Here we turn to 9 crystals that contain gallium. Their band gaps, as listed in the table, come from calculations with PBEsol performed in CP2K 2026.2. Strictly speaking, the mean atomic mass is not an outcome of the calculations but a consequence of the composition given by the formula.

```
crystal    structure  mean atomic mass (u)  band gap (eV)
GaRu       CsCl type                    85          0.000
Ga7Sb3As4         R3                    82          0.000
Ga5SbAs4         R3m                    77          0.000
Ga3AlAs4          Cm                    67          0.630
Ga3As2P           Cc                    65          0.637
Ga2InBiO6         R3                    56          1.808
AlGaInP3          Cm                    51          1.403
MnGa2O4       spinel                    37          0.856
AlGa2N3         P3m1                    35          2.265
```

The 4 crystals that contain arsenic have a mean band gap of 0.317 eV, compared with 1.266 eV for the rest. Where the band gap is larger, the mean atomic mass is usually lower. Counter to this trend, the band gap of Ga2InBiO6 (1.808 eV) is larger than that of MnGa2O4 (0.856 eV), and yet the mean atomic mass of Ga2InBiO6 (56 u) is higher than that of MnGa2O4 (37 u).